Calculated Debye temperature, mean nearest-neighbour distance and elastic constant C11 of crystals of space group R3

For 14 crystals of space group R3, Debye temperature, mean nearest-neighbour distance and elastic constant C11 were computed. The method was PBE, and the program was the unnamed code. The table shows the results.

\begin{tabular}{lrrr}
\hline
crystal & elastic Debye temperature (K) & mean nearest-neighbour distance (Å) & C11 (GPa) \\
\hline
MgZnSi2O6 & 730.37 & 1.83 & 408.04 \\
Al3InO6 & 724.14 & 1.91 & 384.70 \\
MgZnSiGeO6 & 647.85 & 1.86 & 369.86 \\
LaAl3O6 & 663.20 & 1.94 & 352.15 \\
Zn4SiGeSn2O12 & 568.31 & 1.92 & 341.80 \\
Lu2AlGaO6 & 457.09 & 1.98 & 314.78 \\
Cd2GeSnO6 & 470.30 & 2.02 & 297.11 \\
ScAlGaBiO6 & 485.57 & 2.00 & 287.93 \\
Sc2AlN3 & 593.77 & 2.00 & 247.84 \\
La2ScAlO6 & 416.05 & 2.07 & 239.05 \\
LaGaB2O6 & 408.59 & 1.55 & 204.01 \\
Ga7Sb3As4 & 278.68 & 2.54 & 99.99 \\
Ag3SI & 141.93 & 2.66 & 61.46 \\
Li3SI & 282.24 & 2.54 & 46.77 \\
\hline
\end{tabular}

The Debye temperature is highest for MgZnSi2O6 (730.37 K) and lowest for Ag3SI (141.93 K). A higher elastic constant C11 mostly goes with a higher Debye temperature. Lu2AlGaO6 does not follow this. Its elastic constant C11 is higher than that of Sc2AlN3, 314.78 GPa against 247.84 GPa. Yet its Debye temperature is lower: 457.09 K against 593.77 K. The crystals that contain oxygen number 10. Their Debye temperature is 557.15 K on average, against 324.15 K for the others. The calculations say nothing about whether each crystal can be made. Some of them exist only on paper.